Formation energy, volume per atom and net spin moment per atom of crystals of four elements

The table lists formation energy, volume per atom and net spin moment per atom for 14 crystals of four elements, calculated with PBE in VASP.

\begin{tabular}{lrrr}
\hline
crystal & formation energy (eV/atom) & volume per atom (Å³) & net moment per atom (μB) \\
\hline
HfTi2WO8 (P-4m2) & -2.82 & 12.6 & 0.11 \\
LaVSO2 (P4/mmm) & -2.19 & 14.8 & 0.29 \\
LuFeNiO4 (R3m) & -1.89 & 11.8 & 0.70 \\
Li3Ni2SbO6 (C2/m) & -1.46 & 9.6 & 0.33 \\
KTiTeO (Pmm2) & -1.38 & 27.6 & 0.27 \\
Zr2VCN2 (Immm) & -1.19 & 11.4 & 0.05 \\
Ba4Mg3Fe2As6 (Cmcm) & -0.68 & 26.4 & 0.01 \\
SrCa2CrBi3 (Cmce) & -0.47 & 34.0 & 0.43 \\
MnCr3Ni2B4 (Cmcm) & -0.37 & 8.8 & 0.10 \\
Ca2Co2NiGe2 (Pmma) & -0.37 & 18.1 & 0.04 \\
Nb6V3Ni3C2 (Imm2) & -0.33 & 13.9 & 0.00 \\
Zr3V2MnB6 (Immm) & -0.23 & 11.9 & 0.00 \\
NbV6Fe6C8 (P6/m) & 0.01 & 9.5 & 0.04 \\
CaAlFe2C3 (P6\_3/mmc) & 0.18 & 11.4 & 0.00 \\
\hline
\end{tabular}

In most cases a crystal with a higher formation energy has a smaller net spin moment per atom. The trend does not hold for SrCa2CrBi3 and HfTi2WO8. SrCa2CrBi3 has the higher formation energy, -0.47 eV/atom against -2.82 eV/atom, but its net spin moment per atom is larger, 0.43 μB against 0.11 μB. The tendency fails for MnCr3Ni2B4 and Ba4Mg3Fe2As6 too: although the formation energy of MnCr3Ni2B4 (-0.37 eV/atom) is higher than that of Ba4Mg3Fe2As6 (-0.68 eV/atom), its net spin moment per atom (0.10 μB) is larger than that of Ba4Mg3Fe2As6 (0.01 μB).